Calculated elastic constant C12, density and elastic constant C33 of crystals of two elements

I calculated elastic constant C12, density and elastic constant C33 for 18 crystals of two elements with PBEsol, using VASP 6.6.1. The results are collected in the table below.

```
crystal	C12 (GPa)	density (g/cm³)	C33 (GPa)
Ti2Ag (I4/mmm)	44	6.81	155.1
ZnTe (P6_422)	32	6.37	95.1
Ag2F (CdI2 type)	73	9.07	231.6
TaAs (WC type)	109	12.45	378.9
ZrAl2 (P6/mmm)	74	4.54	178.7
CrC (WC type)	191	6.60	856.3
CuO (wurtzite)	129	6.00	278.8
TiO2 (P4_2/mnm)	198	4.27	497.1
TaNb6 (I4/mmm)	145	10.02	269.3
CoAg (WC type)	149	10.06	239.2
Cd3Pd2 (P-3m1)	92	9.49	192.3
Nb3W5 (R32)	196	14.98	327.5
ScAg2 (I4/mmm)	105	8.01	182.9
Cr2B (I4/mcm)	189	6.97	528.0
GaN (R-3m)	90	5.86	424.7
Al2S3 (R-3c)	70	2.92	185.4
Cr2In (I4/mmm)	115	8.59	221.8
SiGe (P6_3mc)	46	3.94	184.0
```

- The largest value of elastic constant C12 in this set, 198 GPa, is that of TiO2. The smallest, 32 GPa, is that of ZnTe.
- In most cases I see a higher elastic constant C33 go along with a higher elastic constant C12.
- CoAg and GaN are an exception. CoAg has the higher elastic constant C12 (149 GPa against 90 GPa). Yet its elastic constant C33 is lower, at 239.2 GPa against 424.7 GPa.
- Another exception concerns ScAg2 and Ag2F: ScAg2 has the higher elastic constant C12 (105 GPa against 73 GPa), yet its elastic constant C33 is lower than that of Ag2F (182.9 GPa against 231.6 GPa).
- With elastic constants C12 of 191 GPa and 189 GPa, CrC and Cr2B are nearly alike in this respect, but not in elastic constant C33, which is 856.3 GPa and 528.0 GPa.
- For the 3 crystals that contain chromium, the elastic constant C12 averages 165 GPa. For all other crystals in the table it averages 103 GPa.